Calculated shear modulus and longitudinal speed of sound for crystals that contain antimony

Listed are 14 crystals that contain antimony with their shear modulus and longitudinal speed of sound, as calculated with PET-OMat-S in UPET.

| crystal | structure | shear modulus (GPa) | longitudinal speed of sound (km/s) |
|---|---|---|---|
| TaNb3Ge4Bi2Sb2 | I4mm | 68.07 | 4.62 |
| InCo2Sb | P2_1 | 44.17 | 4.29 |
| InBSbN | P3m1 | 40.30 | 4.70 |
| ZnSiSbAs | Pc | 32.99 | 4.56 |
| AlGa3Sb3P | R3m | 30.81 | 4.39 |
| Al2In2SbAs3 | Fmm2 | 28.69 | 4.40 |
| Al2In4Sb3P3 | P3m1 | 26.61 | 4.30 |
| AlInSbAs | Pmm2 | 26.21 | 4.21 |
| MgSiSbAs | I2_12_12_1 | 22.36 | 4.56 |
| Li2InSb | P4/mmm | 18.32 | 3.47 |
| GaInSbN | P3m1 | 18.02 | 3.83 |
| Na5Sb5P6H2 | Cm | 12.12 | 3.26 |
| In2AuSb3 | Cm | 5.25 | 2.74 |
| Cs4Sb3As3 | Cm | 5.08 | 2.04 |

InBSbN has the highest longitudinal speed of sound in the table, 4.70 km/s. The lowest longitudinal speed of sound, 2.04 km/s, belongs to Cs4Sb3As3. The longitudinal speed of sound and the shear modulus largely follow each other: a higher longitudinal speed of sound usually comes with a higher shear modulus. MgSiSbAs departs from this. Its longitudinal speed of sound is higher than that of InCo2Sb (4.56 km/s against 4.29 km/s), yet its shear modulus is lower (22.36 GPa against 44.17 GPa).

The calculations do not establish that these crystals can all be made. Some have never existed outside of paper.